## Table: volume per atom and band gap for crystals of three elements

For 14 crystals of three elements I calculated the volume per atom and band gap with r2SCAN+D3(BJ), using VASP, and the following table sets out the results. I have included the mean atomic mass, but it was not calculated in the same sense as the other columns. It comes from the formula alone.

| crystal | structure | mean atomic mass (u) | volume per atom (Å³) | band gap (eV) |
|---|---|---|---|---|
| SbAsI6 | R3 | 119.8 | 39.6 | 2.2 |
| SnBiBr | P3m1 | 135.9 | 33.9 | 0.0 |
| Al2GaBi3 | P3m1 | 125.1 | 31.9 | 0.0 |
| InAlSb2 | R3m | 96.3 | 31.8 | 0.9 |
| Mg4I5Br3 | Cm | 81.0 | 31.7 | 4.3 |
| Bi2Te2O | P4/nmm | 137.8 | 28.1 | 0.6 |
| Sn2SeS3 | P-1 | 68.8 | 23.9 | 1.4 |
| Ta2PdSe6 | C2/m | 104.7 | 22.2 | 0.0 |
| TiPt3Se8 | C2/m | 105.4 | 21.6 | 0.0 |
| HfTiS6 | Pm | 52.3 | 19.4 | 0.9 |
| SrSnO2 | P4mm | 59.6 | 16.8 | 1.5 |
| Al3InN4 | P-43m | 31.5 | 11.5 | 3.1 |
| P3H5O10 | P-1 | 14.3 | 8.9 | 6.5 |
| MgGeH6 | R-3 | 12.9 | 8.8 | 1.0 |

The volume per atom ranges from 8.8 Å³ for MgGeH6 up to 39.6 Å³ for SbAsI6. Broadly, I see volume per atom and mean atomic mass rising and falling together here, in the sense that a larger volume per atom tends to come with a higher mean atomic mass. Not every pair fits. For SbAsI6 and Bi2Te2O the volume per atom is 39.6 Å³ and 28.1 Å³, the mean atomic mass 119.8 u and 137.8 u, so SbAsI6 has the lower mean atomic mass in spite of its larger volume per atom. Of the crystals in the table, 3 contain bismuth. Their mean volume per atom is 31.3 Å³, against 21.5 Å³ for the remaining ones.